# Table of minimum direct gap, electron affinity and ionisation energy, films with (001) faces that contain oxygen

The table below lists the minimum direct gap, electron affinity and ionisation energy of 12 films with (001) faces that contain oxygen, calculated with PBEsol in GPAW. Structural relaxation was carried out separately, with PBE, before the present calculations.

```
crystal,crystal structure,film,minimum direct gap (eV),electron affinity (eV),ionisation energy (eV)
GeO2(001),P4_12_12,5.5 Å,2.13,6.038,8.172
SiO2(001),P4_12_12,12.4 Å,3.75,4.407,8.133
ZnWO4(001),P2/c,5.0 Å,3.59,4.324,7.916
SiGeO4(001),P2_1/c,9.4 Å,2.56,4.576,7.131
AlGaO3(001),C2/m,22.4 Å,1.68,5.562,7.062
TiO2(001),I4_1/amd,9.7 Å,1.80,4.843,6.296
HfTiO4(001),P2/c,7.7 Å,2.16,3.973,6.136
Ge3SeO5(001),–,"11 Å, Se at the surface",1.29,4.750,6.014
LiInO2(001),I4_1/amd,9.5 Å,1.47,4.348,5.280
LiO2(001),Pnnm,5.3 Å,0.38,4.258,4.622
Hf2Ge3O10(001),–,"7 Å, Hf at the surface",1.34,2.559,3.890
Ba2TiO4(001),I4/mmm,6.7 Å,1.92,1.509,3.361
```

Of the crystals in the table, GeO2(001) has the largest electron affinity (6.038 eV) and Ba2TiO4(001) the smallest (1.509 eV). On the whole, the ionisation energy is higher where the electron affinity is larger, though the tendency is not strict. Comparing Ge3SeO5(001) with ZnWO4(001) gives a counterexample. The electron affinity is larger for Ge3SeO5(001) (4.750 eV against 4.324 eV), while the ionisation energy is lower (6.014 eV against 7.916 eV). Taking the 3 crystals that contain titanium as a group gives a mean electron affinity of 3.442 eV, compared with 4.536 eV for the rest of the table.